All density, elastic constant C13 and elastic constant C33 values for the 12 crystals of space group P-6m2 below were calculated in MACE at the MACE-MPA-0 level.

```
crystal       density (g/cm³)  C13 (GPa)  C33 (GPa)
Ba2Hf2Te3Se3             6.41      18.36      66.70
Sc3Mn3Sn2                5.75      22.79      89.32
Mg3BiAs2P                3.68      10.34     107.56
Fe3Cu3Sn2                8.63      75.95     171.18
Hf4ZnPbC2               12.23      68.68     187.93
Ti12TlCd2Sn              6.47      66.07     195.76
GaInCo2Cu2               8.78      62.18     247.80
GaInNi2Cu2               8.69      56.53     253.53
Co2Cu                    8.89      81.14     308.65
Ni2Ir2SiGe              13.18     173.96     413.14
NbCo6W                  10.98     154.73     448.94
TiNb2N3                  7.22     193.13     719.86
```

The density ranges from 3.68 g/cm³ for Mg3BiAs2P up to 13.18 g/cm³ for Ni2Ir2SiGe. The density and the elastic constant C13 tend to rise together: where the density is higher, the elastic constant C13 is mostly higher too. This is not without exceptions. Hf4ZnPbC2, whose density of 12.23 g/cm³ is higher than that of TiNb2N3 (7.22 g/cm³), has an elastic constant C13 of 68.68 GPa, which is lower than the 193.13 GPa of TiNb2N3.